# Band gap and density of crystals of space group I4/mmm that contain oxygen

We start with a table of 9 crystals of space group I4/mmm that contain oxygen. Its columns show the band gap and density, each calculated with VASP at the r2SCAN level.

| crystal | band gap (eV) | density (g/cm³) |
|---|---|---|
| TlO | 0.00 | 9.02 |
| Ba3SnO4 | 0.00 | 6.23 |
| FeO | 0.00 | 6.01 |
| Sr3Ru2O7 | 0.00 | 6.06 |
| Ca4Bi2O | 1.20 | 5.31 |
| Ba2SrSn4PbO12 | 1.88 | 7.42 |
| MgZn2O3 | 2.23 | 5.85 |
| KNaLa2Sn4O12 | 2.35 | 6.27 |
| Ba4Hf2TiSnO12 | 3.36 | 7.53 |

The highest density in this table is that of TlO, 9.02 g/cm³, while the lowest is that of Ca4Bi2O, 5.31 g/cm³. For these crystals, the density and the band gap do not appear to be related in any clear way. Although Ba2SrSn4PbO12 and Ba4Hf2TiSnO12 are almost level in density (7.42 g/cm³ against 7.53 g/cm³), the band gap of Ba2SrSn4PbO12 is 1.88 eV and that of Ba4Hf2TiSnO12 is 3.36 eV.